### Mean nearest-neighbour distance and surface energy across films with (001) faces

This covers 9 films with (001) faces. The mean nearest-neighbour distance and surface energy in the table were all obtained from PBEsol calculations in the unnamed plane-wave code.

```
crystal      crystal structure    film  mean nearest-neighbour distance (Å)  surface energy (J/m²)
PaCl4(001)            I4_1/amd   5.6 Å                                 2.61                    0.1
RbReO4(001)             I4_1/a   9.7 Å                                 1.93                    0.1
ScAs(001)            rock salt  10.8 Å                                 2.67                    0.8
MgF2(001)               rutile  13.8 Å                                 1.95                    1.0
SrSnO3(001)               Pnma   5.7 Å                                 2.08                    1.1
YC2(001)                I4/mmm  15.4 Å                                 1.66                    1.2
ThN(001)             rock salt  12.8 Å                                 2.49                    1.3
Hf2Ta3(001)               C2/m   8.7 Å                                 2.74                    2.3
Fe3Co2(001)             I4/mmm  14.1 Å                                 2.40                    3.0
```

The mean nearest-neighbour distance ranges from 1.66 Å for YC2(001) up to 2.74 Å for Hf2Ta3(001). I don't see any clear relation between the mean nearest-neighbour distance and the surface energy in this table.